# Computed band gaps of crystals that contain indium

This page collects the band gaps of 13 crystals that contain indium, as calculated with RPBE in SIESTA. Before these calculations, all structures had been relaxed using PBEsol. The mean atomic mass was worked out from the formula of each crystal, not from the calculations.

```
crystal	structure	band gap (eV)	mean atomic mass (u)
ZrHfIn6	I4mm	0.0	119.83
Sc4AlInN6	Pm	0.9	33.81
ScGa2In3N6	Cm	1.0	51.08
LiLaIn6	P4/mmm	0.0	104.35
Nb3In	Pm-3n	0.0	98.38
AlGa2InSe6	R3	0.0	75.51
Al2InFe3Co6	Immm	0.0	57.49
AlInSbP	R3m	0.0	73.63
ScInN2	Pna2_1	2.3	46.95
YSc2InN4	I4/mmm	0.7	43.71
Y2AlInN4	P3m1	1.3	46.96
AlIn5N6	P31m	0.5	57.09
Ga2InP3	I-4m2	1.5	57.86
```

The mean atomic mass and the band gap run roughly against each other in this table, in that a higher mean atomic mass usually comes with a smaller band gap. Comparing Ga2InP3 and YSc2InN4 shows an exception. The mean atomic mass is higher for Ga2InP3 (57.86 u) than for YSc2InN4 (43.71 u). The band gap, however, is larger for Ga2InP3 (1.5 eV) than for YSc2InN4 (0.7 eV). Likewise, ScInN2 and Sc4AlInN6 do not follow the trend. The mean atomic mass of ScInN2 is higher, at 46.95 u against 33.81 u for Sc4AlInN6, yet the band gap of ScInN2, 2.3 eV, is larger than that of Sc4AlInN6, 0.9 eV.